For 10 point defects in crystals that contain silicon, the table gives the distance to the site's neighbours, maximum atomic spin moment and change in volume per atom. These are calculated values, obtained with r2SCAN in the unnamed code.

```
crystal   crystal structure                      defect  mean distance to neighbours (Å)  max. spin moment of an atom (μB)  change in volume (%)
La2Si2O7             P2_1/m                      25% Bi                             2.09                             0.290                 3.542
Si5GeN8                 I-4                      10% Al                             1.88                             0.066                 1.488
SiGe5N8                  Cc   C-doped, cell of 28 atoms                             1.90                             0.474                 0.835
Si                     Cmcm  Co-doped, cell of 60 atoms                             2.28                             0.988                −0.441
CdSiP2                I-42d   V-doped, cell of 40 atoms                             2.45                             2.341                −0.753
RuSi                  P2_13  Ir-doped, cell of 32 atoms                             2.71                             0.130                 0.298
BaSi2                  Pnma                    3.12% Cl                             3.14                             0.124                 0.227
SiO2               P4_12_12                     12.5% C                             1.81                             1.047                10.029
Cs2SiF6               Fm-3m  Sb-doped, cell of 36 atoms                             2.04                             0.166                 2.948
SiC                wurtzite  Cu-doped, cell of 72 atoms                             2.00                             0.620                 0.452
```

On the whole, the distance to the site's neighbours is smaller where the change in volume per atom is larger, although this is a tendency and not a strict rule. La2Si2O7 with 25% Bi and C-doped SiGe5N8 go against the tendency. Although the change in volume per atom of La2Si2O7 with 25% Bi is larger (3.542 % versus 0.835 %), its distance to the site's neighbours is larger than that of C-doped SiGe5N8 (2.09 Å versus 1.90 Å).